## Gold-doped crystals: calculated distance to the site's neighbours and change in volume per atom

Calculated values of distance to the site's neighbours and change in volume per atom are reported here for 10 gold-doped crystals. They were obtained with VASP 6.6.1 at the PBEsol level.

```
crystal   crystal structure                                                                 defect  mean distance to neighbours (Å)  change in volume (%)
Al3Ag                  C2/m                                             Au-doped, cell of 36 atoms                            2.841                   0.1
Pt                      fcc                                             Au-doped, cell of 27 atoms                            2.782                   0.4
Al3Rh            Cu3Au type                                             Au-doped, cell of 32 atoms                            2.780                   1.5
AgCl              rock salt                                             Au-doped, cell of 32 atoms                            2.775                   1.2
MgCdTe2                 R3m  Au-doped, +0.75% biaxial strain in the (0001) plane, cell of 28 atoms                            2.719                  −0.7
MgZnTe2               P-4m2                                             Au-doped, cell of 32 atoms                            2.714                   0.3
NiCu6Pt              P4/mmm                                             Au-doped, cell of 32 atoms                            2.607                   0.5
Ag2S                   Cmcm                                             Au-doped, cell of 24 atoms                            2.578                   3.9
Cr2CdSe4             spinel                                             Au-doped, cell of 28 atoms                            2.536                  −1.5
WO3                  P4/nmm                                             Au-doped, cell of 32 atoms                            1.941                  −0.6
```

No clear relation between the distance to the site's neighbours and the change in volume per atom is apparent in this table.